**Minimum direct gap, electron affinity and ionisation energy in a set of films with (11-20) faces**

Below are the minimum direct gap, electron affinity and ionisation energy of 9 films with (11-20) faces. They were calculated with HSE06. The program was VASP. The crystal structures had been relaxed beforehand with a different method, PBEsol.

| crystal | crystal structure | film | minimum direct gap (eV) | electron affinity (eV) | ionisation energy (eV) |
|---|---|---|---|---|---|
| SnPbTe2(11-20) | R-3m | 4.5 Å | 1.4 | 3.475 | 4.81 |
| Al2TeC(11-20) | R3m | 3.6 Å | 2.4 | 3.252 | 5.50 |
| CdHgS2(11-20) | – | 8 Å, S at the surface | 2.3 | 4.190 | 6.51 |
| HgZnTe2(11-20) | R3m | 6.7 Å | 1.8 | 3.676 | 5.50 |
| Zn2CdSe2S(11-20) | P3m1 | 10.1 Å | 2.8 | 3.610 | 6.40 |
| LiCuBrCl(11-20) | P3m1 | 9.7 Å | 3.9 | 2.528 | 6.41 |
| SrCd2SbP(11-20) | – | 9 Å, P at the surface | 1.1 | 2.797 | 3.94 |
| ScGaHgO4(11-20) | R3m | 8.3 Å | 3.0 | 4.161 | 7.04 |
| Sc2O3(11-20) | R3m | 10.2 Å | 4.9 | 1.300 | 6.17 |

Sc2O3(11-20) has the largest minimum direct gap in the table, at 4.9 eV. SrCd2SbP(11-20) has the smallest, at 1.1 eV. The table shows a tendency. The minimum direct gap mostly grows with the ionisation energy. Compare CdHgS2(11-20) with Sc2O3(11-20). The ionisation energy is higher for CdHgS2(11-20) (6.51 eV against 6.17 eV). The minimum direct gap is smaller for CdHgS2(11-20) (2.3 eV against 4.9 eV). This runs against the tendency. The 3 crystals that contain tellurium have a mean minimum direct gap of 1.9 eV. The remaining crystals have a mean of 3.0 eV.